The table holds formation energy, volume per atom and net spin moment per atom for 9 crystals that contain copper. The values come from PBE+U calculations run in VASP 6.6.1. The mean atomic mass is not a calculated result. It follows from the formula.

```
crystal    structure  formation energy (eV/atom)  volume per atom (Å³)  net moment per atom (μB)  mean atomic mass (u)
V3CrCuO10       C2/m                       -2.04                 12.42                      0.13                  28.6
VNiCuF6       P4_2nm                       -2.44                 12.30                      0.44                  31.9
VNiCuO4         Cmcm                       -1.67                 11.20                      0.00                  33.9
RbMnCuF6         P-1                       -2.58                 16.21                      0.00                  35.3
SrFeCuF6       P-31c                       -2.86                 14.99                      0.56                  35.7
CsFeCuF6        C2/c                       -2.53                 16.47                      0.00                  40.7
VCu8O6        P6_3cm                       -0.77                 12.80                      0.07                  43.7
GdCu3S3          R-3                       -1.06                 18.10                      1.00                  63.4
GdCu2Sn2      P4/nmm                       -0.35                 21.00                      0.00                 104.4
```

As a rule, a higher mean atomic mass goes with a larger volume per atom, though not in every case. VNiCuO4 and V3CrCuO10 do not fit. The mean atomic mass is higher for VNiCuO4 (33.9 u against 28.6 u), while the volume per atom of VNiCuO4 is smaller (11.20 Å³ against 12.42 Å³). One more exception: for VCu8O6 the mean atomic mass is higher than for RbMnCuF6, 43.7 u compared with 35.3 u, but the volume per atom is smaller, 12.80 Å³ compared with 16.21 Å³. Of all entries, GdCu2Sn2 has the largest volume per atom, at 21.00 Å³, and VNiCuO4 the smallest, at 11.20 Å³.